## Computed density and volume per atom for crystals that contain boron

With r2SCAN+rVV10 in VASP, the density and volume per atom were calculated for 13 crystals that contain boron, and the table collects the results. The mean atomic mass is not a result of the calculations but follows from the formula.

```
crystal    structure  density (g/cm³)  volume per atom (Å³)  mean atomic mass (u)
BN          wurtzite             3.49                   5.9                  12.4
MgBH5         P4/mmm             1.60                   6.0                   5.7
BN              Fmm2             2.32                   8.9                  12.4
RhB2N3         P-4m2             4.83                   9.6                  27.8
AuBF4         P4/mmm             7.92                   9.9                  47.3
LaB6           Pm-3m             4.74                  10.2                  29.1
BP       zinc blende             2.99                  11.6                  20.9
MgB        CsCl type             2.45                  11.9                  17.6
BAs        CsCl type             5.72                  12.4                  42.9
NbBS4          F-43m             4.26                  15.1                  38.7
BBi        CsCl type             9.62                  19.0                 109.9
NbBSe4         F-43m             6.06                  19.1                  69.9
BBi      zinc blende             8.93                  20.4                 109.9
```

Where the mean atomic mass is higher, the volume per atom is mostly larger too. The tendency does not hold for AuBF4 and MgB: the mean atomic mass of AuBF4 is higher (47.3 u against 17.6 u), but its volume per atom, 9.9 Å³, is smaller than that of MgB, 11.9 Å³. No crystal in the table exceeds the volume per atom of BBi (zinc blende) (20.4 Å³), and none falls below that of BN (wurtzite) (5.9 Å³).